**Calculated bulk modulus, mean nearest-neighbour distance, elastic constant C44 and elastic constant C11 of elemental crystals**

The table below lists the bulk modulus, mean nearest-neighbour distance, elastic constant C44 and elastic constant C11 of 14 elemental crystals, as calculated with optB88-vdW in CP2K 2026.2.

```
crystal  structure  bulk modulus (GPa)  mean nearest-neighbour distance (Å)  C44 (GPa)  C11 (GPa)
Ru             fcc                 309                                2.699      239.2      474.5
Ir             fcc                 352                                2.740      257.9      589.3
Nb             bcc                 172                                2.874        5.9      242.1
Li             bcc                  14                                2.973       11.7       15.6
Mo             bcc                 262                                2.739       97.1      459.7
Si        P6_3/mmc                  88                                2.361       55.9      183.8
Ge        P6_3/mmc                  55                                2.501       35.3      112.5
Au             fcc                 147                                2.939       27.2      160.1
Ta             bcc                 197                                2.869       72.8      270.0
W              bcc                 303                                2.754      141.1      511.4
Sn        P6_3/mmc                  33                                2.894       17.4       62.3
Al             hcp                  63                                2.863        2.9       89.3
Te          P3_121                  25                                2.924       30.4       35.0
K              bcc                   5                                4.543        2.6        5.0
```

Of the crystals listed, Ir has the highest bulk modulus, 352 GPa, and K has the lowest bulk modulus, 5 GPa. When the crystals are compared in pairs, the one with the higher bulk modulus usually also has the higher elastic constant C11. This does not hold for Ru compared with W. With a higher bulk modulus, 309 GPa versus 303 GPa, Ru nonetheless has a lower elastic constant C11, 474.5 GPa versus 511.4 GPa.